## Crystals of two elements: mean nearest-neighbour distance, maximum zone-centre phonon frequency without LO shift and density of states near the Fermi level

For 9 crystals of two elements, mean nearest-neighbour distance, maximum zone-centre phonon frequency without LO shift and density of states near the Fermi level were computed with PBEsol, using Quantum ESPRESSO, and are collected below.

| crystal | mean nearest-neighbour distance (Å) | max. phonon at Γ, no LO shift (cm⁻¹) | DOS within 0.2 eV of the Fermi level (states/eV per atom) |
|---|---|---|---|
| FePt3 (Cu3Au type) | 2.726 | 195.42 | 1.11 |
| CuS2 (Pnnm) | 2.158 | 504.42 | 0.41 |
| Co3Ag (Pmmm) | 2.401 | 269.16 | 1.08 |
| Al2Ni (antifluorite) | 2.438 | 317.22 | 0.43 |
| Ca2N (R-3m) | 2.401 | 408.08 | 0.30 |
| TiMo2 (I4/mmm) | 2.676 | 265.26 | 0.76 |
| TiRu (P4/nmm) | 2.517 | 309.94 | 0.84 |
| Al3Mo2 (I4/mmm) | 2.635 | 345.89 | 0.53 |
| PtRh3 (P-6m2) | 2.668 | 245.73 | 1.78 |

CuS2 has the highest maximum zone-centre phonon frequency without LO shift of the set, 504.42 cm⁻¹, while the lowest maximum zone-centre phonon frequency without LO shift is that of FePt3, 195.42 cm⁻¹. As a rule, though with exceptions, the maximum zone-centre phonon frequency without LO shift is lower in crystals whose density of states near the Fermi level is higher. Not every pair follows the tendency. The density of states near the Fermi level of CuS2 is higher than that of Ca2N (0.41 states/eV per atom versus 0.30 states/eV per atom), while its maximum zone-centre phonon frequency without LO shift of 504.42 cm⁻¹ is higher than the 408.08 cm⁻¹ of Ca2N.